Computed minimum direct gap and surface energy, films with (010) faces

I used the unnamed code with r2SCAN+rVV10 to calculate the minimum direct gap and surface energy of the 11 films with (010) faces in this table.

```
crystal,crystal structure,film,minimum direct gap (eV),surface energy (J/m²)
KCSN(010),Pbcm,16.4 Å,4.6,0.30
InAgS2(010),Pna2_1,8.2 Å,1.6,0.53
NbVO5(010),Cm,9.2 Å,2.2,0.84
HgP4(010),P2_1/c,15.6 Å,0.7,0.85
ZnSnAsP(010),Cc,12.2 Å,1.0,0.86
Mg2ZnHgO4(010),Amm2,12.0 Å,0.9,0.92
ScIn2Cu3O6(010),C2/m,14.8 Å,0.8,1.25
NbAlO4(010),Pbcn,11.3 Å,3.2,1.43
MgZnO2(010),Pmc2_1,11.2 Å,2.2,1.57
HfO2(010),Pnma,9.9 Å,4.4,1.82
ScAlN2(010),Pna2_1,3.4 Å,2.4,1.89
```

I get the largest minimum direct gap for KCSN(010), at 4.6 eV, and the smallest minimum direct gap for HgP4(010), at 0.7 eV. There is no clear tendency linking surface energy and minimum direct gap among these entries.